Computed mean nearest-neighbour distance and surface energy for films that contain oxygen

Calculations with SevenNet-l3i5 in SevenNet 0.13.0 gave the mean nearest-neighbour distance and surface energy of 19 films that contain oxygen, which are collected in the table below.

| crystal | crystal structure | film | mean nearest-neighbour distance (Å) | surface energy (J/m²) |
|---|---|---|---|---|
| SiO2(0001) | P3_121 | 9.2 Å | 1.60 | 2.19 |
| RuO2(001) | rutile | 10.8 Å | 1.93 | 2.05 |
| Sc2TiSiO7(010) | Cm | 8.7 Å | 1.79 | 1.18 |
| Sr2ZrHfO6(100) | I4/m | 8.7 Å | 2.13 | 1.11 |
| SrSnO3(001) | Pnma | 11.6 Å | 2.15 | 1.10 |
| ScZrTaO6(100) | P4_2nm | 4.8 Å | 1.93 | 1.00 |
| MgSiO3(0001) | R-3 | 18.3 Å | 1.83 | 0.97 |
| TaVO4(100) | I-4m2 | 5.8 Å | 1.92 | 0.93 |
| MgSnO3(0001) | R-3 | 9.4 Å | 2.01 | 0.85 |
| Na2GaCoO4(010) | C2/m | 4.4 Å | 1.98 | 0.84 |
| Ba2SnPbO6(100) | I4/m | 8.9 Å | 2.19 | 0.83 |
| ZrSiGe2O8(100) | Cmmm | 9.3 Å | 1.85 | 0.82 |
| TiSnPb2O6(100) | I4/m | 11.4 Å | 2.06 | 0.75 |
| Ba2CaB2O6(100) | C2/m | 12.6 Å | 1.73 | 0.74 |
| BaMgC2O6(11-20) | R-3m | 7.5 Å | 1.51 | 0.74 |
| CdO(11-20) | wurtzite | 9.1 Å | 2.18 | 0.72 |
| Sr2AgO4(001) | I4/mmm | 12.5 Å | 2.19 | 0.55 |
| MgBe3O4(11-20) | P3m1 | 7.2 Å | 1.64 | 0.54 |
| Sr2CuO4(001) | I4/mmm | 18.3 Å | 2.12 | 0.45 |

No clear relation between the surface energy and the mean nearest-neighbour distance was apparent in this table.